Calculations with HSE06 in VASP gave the net spin moments per atom of 11 crystals of three elements, which are listed in the table. The crystal structures had been relaxed with PBEsol before these calculations. The mean atomic mass column followed directly from each formula and was not calculated.

```
crystal      structure  mean atomic mass (u)  net moment per atom (μB)
MnGeTe2         P4/mmm                  95.7                       0.0
MnHgTe2             Cm                 127.7                       0.0
MnAlRu2        Heusler                  71.0                       0.0
Cr2CuO3           C2/m                  35.9                       0.2
Cs2CrF6          Fm-3m                  48.0                       0.2
TiFeO3             R3c                  30.3                       0.8
Cr2CuSe4        spinel                  69.1                       0.8
Nd2PdO4         I4/mmm                  65.6                       0.9
MgFeTe2          P-4m2                  83.8                       1.0
V2SbTe           P-6m2                  87.8                       1.2
GdPtBi    half-Heusler                 187.1                       2.3
```

Averaged over the 3 crystals that contain manganese, the net spin moment per atom was 0.0 μB, against 0.9 μB for the rest. No clear relation between the mean atomic mass and the net spin moment per atom appeared in this table.